## A table of crystals of space group P-6m2 with their Drude plasma energy, minimum optical phonon frequency, density and maximum zone-centre phonon frequency without LO shift

The following table collects the Drude plasma energy, minimum optical phonon frequency, density and maximum zone-centre phonon frequency without LO shift for 13 crystals of space group P-6m2. Every entry comes from a calculation with r2SCAN in the unnamed plane-wave code.

```
crystal	Drude plasma energy (eV)	min. optical phonon at Γ (cm⁻¹)	density (g/cm³)	max. phonon at Γ, no LO shift (cm⁻¹)
RuMoGe	4.855	102	10.30	288.2
BaAlGa	2.853	87	4.32	259.5
TiNb2CN2	4.116	135	7.07	650.6
Cu2AgSn	8.199	81	8.28	259.9
InAu2Sb	6.322	52	11.44	156.5
AgAu2Sn	7.249	72	11.86	146.3
W2SiC	4.218	145	13.49	612.2
WMoN2	7.704	117	12.77	507.0
Nb2SiC	3.061	155	6.75	618.3
Nb2WCN2	2.063	132	10.47	682.1
Ta2NbCN2	3.945	119	12.44	674.1
Ta2AsP	2.015	153	11.73	369.6
VRuGe	5.198	82	8.91	292.4
```

In most rows, the Drude plasma energy is lower when the minimum optical phonon frequency is higher. This is a tendency rather than a strict rule. An exception appears with W2SiC and BaAlGa. Although W2SiC has the higher minimum optical phonon frequency (145 cm⁻¹ against 87 cm⁻¹), its Drude plasma energy of 4.218 eV is higher than the 2.853 eV of BaAlGa. Here is one more exception to the tendency. Compare WMoN2 (minimum optical phonon frequency: 117 cm⁻¹, Drude plasma energy: 7.704 eV) with VRuGe (minimum optical phonon frequency: 82 cm⁻¹, Drude plasma energy: 5.198 eV). Of the two, WMoN2 has the higher minimum optical phonon frequency, but its Drude plasma energy is higher. If we pick out the 4 crystals that contain niobium, their mean Drude plasma energy is 3.296 eV, compared with 5.401 eV for the remaining ones.